Calculated elastic constant C33, elastic constant C11, Young's modulus and formation energy of crystals of space group I4mm that contain oxygen

We calculated the elastic constant C33, elastic constant C11, Young's modulus and formation energy of 17 crystals of space group I4mm that contain oxygen with MACE-MPA-0 in MACE and list the results below.

| crystal | C33 (GPa) | C11 (GPa) | Young's modulus (GPa) | formation energy (eV/atom) |
|---|---|---|---|---|
| Sr3HfRuO7 | 237.4 | 241 | 171 | −2.7464 |
| Ba3HfSnO7 | 214.4 | 215 | 162 | −2.9030 |
| ZrHfN2O | 202.5 | 148 | 85 | −2.2056 |
| BaSrRhO4 | 182.2 | 167 | 118 | −2.0528 |
| BaSrRuO4 | 172.5 | 145 | 107 | −2.1691 |
| CuSnO2 | 170.2 | 133 | 85 | −1.0308 |
| HfNbPb2O6 | 137.4 | 180 | 93 | −2.3937 |
| ScBiTeO2 | 127.2 | 132 | 72 | −1.9155 |
| YBiTeO2 | 113.0 | 146 | 82 | −2.0340 |
| LaBiTeO2 | 102.8 | 143 | 62 | −2.0783 |
| Ca4BiPO | 93.7 | 88 | 80 | −1.6269 |
| Sr3NbGaO7 | 84.2 | 232 | 131 | −2.7963 |
| Ca4BiAsO | 82.6 | 90 | 77 | −1.6553 |
| BaSrCa2Sb2O | 77.8 | 78 | 68 | −1.6928 |
| Li2TlCuO2 | 70.4 | 86 | 36 | −1.2542 |
| Ca4BiSbO | 70.1 | 90 | 76 | −1.6079 |
| KNa2CuO2 | 52.6 | 69 | 22 | −1.2178 |

Crystals with a higher Young's modulus tend to have a higher elastic constant C33 as well. Compared with ZrHfN2O, Sr3NbGaO7 has a higher Young's modulus (131 GPa against 85 GPa) but a lower elastic constant C33 (84.2 GPa against 202.5 GPa), contrary to the trend.

Ca4BiPO and ScBiTeO2 also break the trend: the Young's modulus of Ca4BiPO is higher, at 80 GPa compared with 72 GPa, yet its elastic constant C33 is lower, at 93.7 GPa compared with 127.2 GPa. A mean elastic constant C33 of 197.9 GPa is found for the 4 crystals that contain hafnium, compared with 107.6 GPa for all others. The lowest elastic constant C33, 52.6 GPa, belongs to KNa2CuO2, and the highest, 237.4 GPa, to Sr3HfRuO7. The elastic constant C33 decreases steadily down the group in ScBiTeO2 127.2 GPa, YBiTeO2 113.0 GPa, LaBiTeO2 102.8 GPa.